### Lattice parameter a and Young's modulus of crystals of space group P-4m2 that contain phosphorus

The table below lists 17 crystals of space group P-4m2 that contain phosphorus with their lattice parameter a and Young's modulus, all calculated with PBEsol in Quantum ESPRESSO.

| crystal | a (Å) | Young's modulus (GPa) |
|---|---|---|
| In2PN | 3.8413 | 94.42 |
| Ga2SbP | 4.0770 | 97.02 |
| B2AsP | 3.2860 | 329.85 |
| In2AsP | 4.2306 | 73.51 |
| Al2PN | 3.4771 | 154.99 |
| AlBP2 | 3.4692 | 184.75 |
| In2SbP | 4.3825 | 62.53 |
| GaBP2 | 3.4699 | 202.68 |
| B2SbP | 3.4294 | 263.11 |
| Al3CuP2Se2 | 3.8836 | 93.52 |
| InB3P4 | 3.3563 | 204.35 |
| Al2AsP | 3.9416 | 108.71 |
| Ga2AsP | 3.9227 | 118.52 |
| Al4As3P | 3.9764 | 104.74 |
| Al2SbP | 4.0996 | 91.70 |
| AlGa3P4 | 3.8530 | 127.82 |
| AlInSbP | 4.2349 | 76.23 |

The Young's modulus ranges from 62.53 GPa for In2SbP up to 329.85 GPa for B2AsP. There is a tendency for the Young's modulus to be lower where the lattice parameter a is larger. Al2AsP has a larger lattice parameter a than In2PN (3.9416 Å vs. 3.8413 Å), yet the Young's modulus of Al2AsP is higher: 108.71 GPa vs. 94.42 GPa. For B2SbP 263.11 GPa, Al2SbP 91.70 GPa, Ga2SbP 97.02 GPa, In2SbP 62.53 GPa, where only one element moves down the group, the Young's modulus goes up at some steps and down at others.